**Band gap and bulk modulus of crystals with the antifluorite structure**

For 8 crystals with the antifluorite structure we have calculated the band gap and bulk modulus with HSE06+D3(BJ), using the unnamed code, and the results are collected in the following table. The mean atomic mass in the table is not a result of the calculations. It follows directly from the formula.

| crystal | band gap (eV) | mean atomic mass (u) | bulk modulus (GPa) |
|---|---|---|---|
| Li2O | 6.83 | 9.96 | 101 |
| Na2O | 3.81 | 20.66 | 61 |
| Na2S | 3.79 | 26.01 | 36 |
| K2S | 3.50 | 36.75 | 23 |
| K2Te | 3.14 | 68.60 | 17 |
| Rb2S | 3.08 | 67.67 | 20 |
| Li2Te | 3.04 | 47.16 | 33 |
| Be2C | 1.94 | 10.01 | 224 |

Of all the crystals in the table, Be2C has the highest bulk modulus, 224 GPa, and K2Te the lowest, 17 GPa. As a broad tendency, the crystals with the higher mean atomic mass are those with the lower bulk modulus, but the tendency admits exceptions. Li2Te is an exception: its mean atomic mass is higher than that of K2S (47.16 u against 36.75 u), yet its bulk modulus is higher, 33 GPa against 23 GPa. Among the 3 crystals that contain sulfur, the mean bulk modulus is 26 GPa. The remaining crystals have a mean of 87 GPa. Along the series Na2S 36 GPa, K2S 23 GPa, Rb2S 20 GPa, in which a single element moves down its group, the bulk modulus goes down with every step. In mean atomic mass, Li2O and Be2C are almost alike, at 9.96 u and 10.01 u. In bulk modulus they are not: Li2O has 101 GPa, Be2C has 224 GPa.